### Surface energy and mean nearest-neighbour distance of films with (111) faces

For 6 films with (111) faces I computed the surface energy and mean nearest-neighbour distance with PBEsol in CP2K, and the results are collected in the table below.

| crystal | crystal structure | film | surface energy (J/m²) | mean nearest-neighbour distance (Å) |
|---|---|---|---|---|
| Ru(111) | fcc | 19.6 Å | 2.89 | 2.63 |
| Ca2Si(111) | antifluorite | 12.4 Å | 0.55 | 3.07 |
| SrF2(111) | fluorite | 13.3 Å | 0.41 | 2.49 |
| CaCl2(111) | fluorite | 7.6 Å | 0.23 | 2.88 |
| BaCl2(111) | fluorite | 8.4 Å | 0.22 | 3.14 |
| Rb2PdCl6(111) | Fm-3m | 11.4 Å | 0.10 | 2.57 |

- In this table the mean nearest-neighbour distance and the surface energy show no clear relation to each other.
- The mean surface energy is 0.18 J/m² over the 3 crystals that contain chlorine and 1.28 J/m² over the others.
- Ru(111) has the highest surface energy in the table at 2.89 J/m², while Rb2PdCl6(111) has the lowest at 0.10 J/m².